Using VASP with PBEsol, I obtained the longitudinal speed of sound and refractive index of 7 crystals of space group F-43m, listed in the table below.

| crystal | longitudinal speed of sound (km/s) | long-wavelength refractive index |
|---|---|---|
| TiSiO4 | 8.9 | 1.61 |
| ZrSiO4 | 7.9 | 1.52 |
| ZnAl4CdO8 | 7.9 | 1.90 |
| BeMoO4 | 7.1 | 1.61 |
| HfSiO4 | 6.6 | 1.50 |
| BeWO4 | 5.9 | 1.57 |
| CsKB6H6 | 3.3 | 1.70 |

I obtain the highest refractive index for ZnAl4CdO8, with 1.90, and the lowest for HfSiO4, with 1.50. In this table I see no clear relation between the longitudinal speed of sound and the refractive index. Replacing one element by the elements below it in the same group lowers the refractive index at every step, as the series TiSiO4 1.61, ZrSiO4 1.52, HfSiO4 1.50 shows. The 3 crystals that contain silicon have a mean refractive index of 1.54, compared with 1.70 for the others.